This table covers 8 crystals of space group Cm that contain oxygen. For each, it gives the effective electron mass, band gap and transverse speed of sound, calculated with PBE in VASP. Band gaps from PBE are usually smaller than measured ones.

\begin{tabular}{lrrr}
\hline
crystal & electron mass (mₑ) & band gap (eV) & transverse speed of sound (km/s) \\
\hline
MgBe3O4 & 0.5 & 5.5 & 5.37 \\
MgBeO2 & 0.4 & 4.3 & 4.62 \\
Sc2SiGeO7 & 2.4 & 4.3 & 4.01 \\
In2SiGeO7 & 0.3 & 2.2 & 3.13 \\
Y2ScNbO7 & 3.3 & 4.2 & 2.94 \\
MgZn5O6 & 0.2 & 1.1 & 2.89 \\
La4S5O & 0.9 & 2.2 & 2.24 \\
CsRbNa2H4O4 & 0.5 & 2.4 & 1.35 \\
\hline
\end{tabular}

A trend links the two properties. When the band gap is larger, the transverse speed of sound is usually higher as well. An exception is CsRbNa2H4O4. Its band gap of 2.4 eV is larger than the 1.1 eV of MgZn5O6. Its transverse speed of sound of 1.35 km/s is lower than the 2.89 km/s of MgZn5O6. The 3 crystals that contain magnesium have a mean transverse speed of sound of 4.29 km/s. The others have a mean of 2.73 km/s. The highest transverse speed of sound in the table belongs to MgBe3O4 (5.37 km/s). The lowest transverse speed of sound belongs to CsRbNa2H4O4 (1.35 km/s).